### Point defects in crystals that contain antimony: distance to the site's neighbours and change in volume per atom

The table lists the distance to the site's neighbours and change in volume per atom of 13 point defects in crystals that contain antimony, calculated with PET-OMAD-S in UPET.

| crystal | crystal structure | defect | mean distance to neighbours (Å) | change in volume (%) |
|---|---|---|---|---|
| Ta3SbO10 | Pmm2 | 10% F | 1.9580 | 4.592 |
| Al2In4Sb5As | P3m1 | Ge-doped, cell of 36 atoms | 2.5417 | -1.092 |
| Al3SbAs2 | Imm2 | Se-doped, cell of 30 atoms | 2.5732 | -1.552 |
| In3SbAs2 | Pm | Ge-doped, cell of 24 atoms | 2.6029 | -1.621 |
| Ga2SbP | R3m | 12.5% Cd | 2.6234 | 1.487 |
| Ga4InSb5 | Cm | 25% Zn | 2.6291 | -1.201 |
| Ga6Sb2As3P | Pmm2 | 16.7% Sn | 2.6862 | 5.034 |
| InAlSb2 | R3m | Sn-doped, cell of 28 atoms | 2.6903 | 0.096 |
| Cu2Sb | P4/nmm | 25% Sn | 2.7361 | -0.766 |
| In6SbAsP4 | Cm | 12.5% Se | 2.7514 | 1.704 |
| AlIn4Sb4As | R3m | Hg-doped, cell of 30 atoms | 2.7590 | -0.284 |
| GaInSbP | P3m1 | Te-doped, +2% biaxial strain in the (0001) plane, cell of 36 atoms | 2.9130 | 0.503 |
| Hf5Sb4 | P6_3/mcm | W-doped, cell of 36 atoms | 3.1624 | -0.782 |

The largest distance to the site's neighbours belongs to W-doped Hf5Sb4 at 3.1624 Å, the smallest distance to the site's neighbours to Ta3SbO10 with 10% F at 1.9580 Å. In this table, distance to the site's neighbours and change in volume per atom show no clear relation. Compare Ge-doped In3SbAs2 and Ga2SbP with 12.5% Cd: nearly equal distance to the site's neighbours (2.6029 Å, 2.6234 Å), clearly different change in volume per atom (-1.621 %, 1.487 %).